Table of minimum direct gap, mean nearest-neighbour distance and electron affinity, films with (110) faces that contain chlorine

The table below lists minimum direct gap, mean nearest-neighbour distance and electron affinity for 7 films with (110) faces that contain chlorine. All values were calculated with PBE in Quantum ESPRESSO 7.5.

| crystal | crystal structure | film | minimum direct gap (eV) | mean nearest-neighbour distance (Å) | electron affinity (eV) |
|---|---|---|---|---|---|
| BaCl2(110) | fluorite | 10.3 Å | 4.780 | 3.09 | 1.455 |
| Cs3K2Cl5(110) | P4/mmm | 11.5 Å | 4.207 | 3.37 | 1.150 |
| KCl(110) | CsCl type | 8.1 Å | 4.132 | 3.28 | 1.405 |
| CsCl(110) | rock salt | 12.5 Å | 4.125 | 3.44 | 1.318 |
| Rb2BrCl(110) | P4/mmm | 14.5 Å | 3.870 | 3.47 | 1.502 |
| CsTlICl(110) | P4mm | 10.6 Å | 2.925 | 3.21 | 2.109 |
| CsKSnCl6(110) | F-43m | 11.2 Å | 2.570 | 2.70 | 4.673 |

The electron affinity of CsKSnCl6(110) is the largest in the set (4.673 eV). The electron affinity of Cs3K2Cl5(110) is the smallest (1.150 eV). In most cases, a larger electron affinity goes with a smaller minimum direct gap. Compare BaCl2(110) and CsCl(110). Electron affinity: 1.455 eV and 1.318 eV. Minimum direct gap: 4.780 eV and 4.125 eV. So BaCl2(110) has the larger electron affinity but the larger minimum direct gap.